**Results for crystals of three elements: refractive index, effective hole mass and static permittivity**

Calculated quantities: refractive index, effective hole mass and static permittivity. Set: 12 crystals of three elements. Method: r2SCAN. Program: unnamed code.

| crystal | structure | long-wavelength refractive index | hole mass (mₑ) | static relative permittivity |
|---|---|---|---|---|
| AlGaTe5 | I-4 | 3.33 | 0.460 | 20.26 |
| Al5InAs6 | Pmm2 | 2.95 | 0.392 | 10.88 |
| Al2AsP | P-4m2 | 2.78 | 0.318 | 9.85 |
| Th2SeN2 | I4/mmm | 2.78 | 0.444 | 47.80 |
| LiTaO2 | P6_3/mmc | 2.71 | 0.670 | 14.05 |
| In2TeS4 | I4/m | 2.63 | 2.331 | 17.24 |
| BeCd2Se3 | Cc | 2.51 | 0.416 | 9.78 |
| Ge3SnS8 | C2 | 2.29 | 0.726 | 8.19 |
| ScAl2N3 | P3m1 | 2.25 | 1.846 | 10.13 |
| NaLiTe | P4/nmm | 2.15 | 0.529 | 10.02 |
| LiBiO3 | R-3 | 2.12 | 2.804 | 13.32 |
| K3I2Cl | P-3m1 | 1.62 | 1.266 | 5.10 |

Refractive index and effective hole mass tend to move in opposite directions in this table. In2TeS4 and NaLiTe deviate from this tendency. In2TeS4 has the higher refractive index of the two (2.63 against 2.15), yet its effective hole mass is larger than that of NaLiTe (2.331 mₑ against 0.529 mₑ). A close match in refractive index between Ge3SnS8 and ScAl2N3 (2.29, 2.25) is accompanied by a clear difference in effective hole mass (0.726 mₑ, 1.846 mₑ).